Crystals of two elements: mean nearest-neighbour distance, bulk modulus, Fermi velocity and elastic constant C44

The table below lists mean nearest-neighbour distance, bulk modulus, Fermi velocity and elastic constant C44 for 11 crystals of two elements. All values were calculated with PBEsol in the unnamed plane-wave code.

```
crystal             mean nearest-neighbour distance (Å)  bulk modulus (GPa)  mean Fermi velocity (×10⁵ m/s)  C44 (GPa)
LiGa2 (fluorite)                                   2.54                41.3                           12.02         10
ZnPd (P4/mmm)                                      2.63               167.6                           10.89         92
Al2Pt (I4/mmm)                                     2.58               157.2                            9.62        100
NaHg2 (P6/mmm)                                     2.99                34.6                            9.46         10
YPb3 (Cu3Au type)                                  3.40                56.6                            6.49         23
CuRu3 (P-6m2)                                      2.60               277.8                            5.19         98
MnAl3 (Cu3Au type)                                 2.70               117.1                            4.34         81
Mg3Sc (Cu3Au type)                                 3.17                44.7                            4.34         45
LaLu (WC type)                                     3.51                34.6                            2.59         18
Lu2C (R-3m)                                        2.38                74.2                            2.28         19
SmY (NiAs type)                                    3.57                28.6                            0.69         17
```

In most cases, a higher bulk modulus goes with a higher elastic constant C44. Lu2C and Mg3Sc go against this. Lu2C has the higher bulk modulus (74.2 GPa against 44.7 GPa), yet its elastic constant C44 is lower: 19 GPa against 45 GPa.